For 13 point defects in crystals that contain silicon, the maximum gap near the Fermi level, substitution energy and distance to the site's neighbours given here come from PBEsol calculations run in VASP 6.6.1.

```
crystal    crystal structure                                                             defect  max. gap near the Fermi level (eV)  substitution energy (eV)  mean distance to neighbours (Å)
Si5SnC6                   Cm                                          B-doped, cell of 24 atoms                               1.515                     2.108                           1.7474
SrGaSiH                 P3m1                                         Al-doped, cell of 36 atoms                               0.278                     0.014                           1.7534
Li2TiSiO5             P4/nmm                                         Zr-doped, cell of 36 atoms                               3.267                    −0.443                           1.9026
SnSiO4                  Cmmm                                         Al-doped, cell of 24 atoms                               2.235                     0.705                           1.9332
Si4SnC5                  R3m                                          N-doped, cell of 30 atoms                               0.361                    −0.361                           1.9360
SiGeSn2O8                 C2                                         Sb-doped, cell of 24 atoms                               1.399                     1.307                           1.9969
Mg2SiSnN4                I-4  Sb-doped, +3% biaxial strain in the (001) plane, cell of 32 atoms                               1.507                     5.004                           2.0352
SiGe2SnO8               Imm2                                         Sb-doped, cell of 36 atoms                               1.087                     2.273                           2.0420
SiGeO4                C222_1                                         Bi-doped, cell of 24 atoms                               3.170                     3.438                           2.1065
SiGe             zinc blende                                          B-doped, cell of 32 atoms                               0.405                     0.750                           2.1172
Si3GeO8                 Cmmm                                          P-doped, cell of 24 atoms                               0.698                     8.777                           2.1258
Si3N4                   P31c                                         Ce-doped, cell of 28 atoms                               1.496                     2.736                           2.1617
Si9Ge                    R3m                                          P-doped, cell of 30 atoms                               0.408                     0.305                           2.3661
```

In this set, maximum gaps near the Fermi level and substitution energies vary without any clear connection. Averaged over the 6 crystals that contain oxygen, the maximum gap near the Fermi level is 1.976 eV, compared with 0.853 eV for the rest. All defects are in the neutral state. Their energies refer to exchange of atoms with the pure elements.